Computed Debye temperature, formation energy and elastic constant C13 for a set of crystals that contain gallium

The table below lists the Debye temperature, formation energy and elastic constant C13 of 13 crystals that contain gallium, all calculated with PET-OMat-S in UPET.

| crystal | elastic Debye temperature (K) | formation energy (eV/atom) | C13 (GPa) |
|---|---|---|---|
| AlGa2PN2 (I-4m2) | 544.5 | -0.58 | 98.41 |
| GaCuS2 (P4/mmm) | 372.7 | -0.28 | 58.02 |
| Ga2SnTe (I-42d) | 203.3 | -0.16 | 25.82 |
| Al2GaIn2N5 (R3m) | 554.7 | -0.57 | 74.77 |
| Sc2Ga3InN6 (P31m) | 488.6 | -0.75 | 93.51 |
| GaCu6Sn (P-6m2) | 301.2 | -0.03 | 85.89 |
| BaGa3Cu (I4mm) | 249.1 | -0.35 | 38.10 |
| Al2GaAs3 (P-3m1) | 302.8 | -0.13 | 60.59 |
| Ga2CoTe4 (P-42m) | 171.0 | -0.18 | 25.15 |
| TaNbGa6 (P4/mmm) | 385.8 | -0.23 | 55.64 |
| Mn3GaFe3Bi (P-6m2) | 290.1 | 0.21 | 19.48 |
| GaIn2N3 (I4/mmm) | 506.3 | 0.22 | 125.26 |
| NbGaCS (R3m) | 425.7 | -0.19 | 28.71 |

As a rule, crystals with a higher Debye temperature also tend to have a higher elastic constant C13, though the tendency is not strict. One exception is NbGaCS: its Debye temperature of 425.7 K is higher than that of GaCu6Sn (301.2 K), but its elastic constant C13, 28.71 GPa, is lower than the 85.89 GPa of GaCu6Sn. If we separate out the 4 crystals that contain nitrogen, their mean elastic constant C13 comes to 97.99 GPa, while the rest average 44.16 GPa. In this set, no crystal exceeds GaIn2N3 in elastic constant C13 (125.26 GPa), and none falls below Mn3GaFe3Bi (19.48 GPa).

These results say nothing about whether the crystals can all be made. Some of them exist only on paper.